This table covers 8 crystals of four elements. Their maximum zone-centre phonon frequency without LO shift, volume per atom, formation energy and minimum optical phonon frequency were calculated with PBEsol using VASP 6.6.1.

```
crystal      structure  max. phonon at Γ, no LO shift (cm⁻¹)  volume per atom (Å³)  formation energy (eV/atom)  min. optical phonon at Γ (cm⁻¹)
NaScTi2O6        Fm-3m                                   927                 11.00                      -2.789                             -342
MgScTe2I         I-4m2                                   279                 33.70                      -0.879                              -25
NaCuHgTe2        P-4m2                                   234                 27.82                      -0.156                               28
Al3InSb2As2       Pmm2                                   346                 27.24                      -0.198                               45
ScBiTeO2          I4mm                                   476                 17.84                      -1.877                               57
AlInSbN            R3m                                   668                 21.36                      -0.006                               65
SrLiGaP2         I-4m2                                   442                 19.23                      -0.786                               83
NaY2FeO6           R-3                                   682                 11.62                      -2.468                              152
```

Crystals with a larger volume per atom tend to have a higher formation energy as well. Against the trend, MgScTe2I combines a larger volume per atom than AlInSbN (33.70 Å³ versus 21.36 Å³) with a lower formation energy (-0.879 eV/atom versus -0.006 eV/atom). In the phonon table, a negative frequency denotes an imaginary mode. Such a mode shows that the structure is not stable in this form.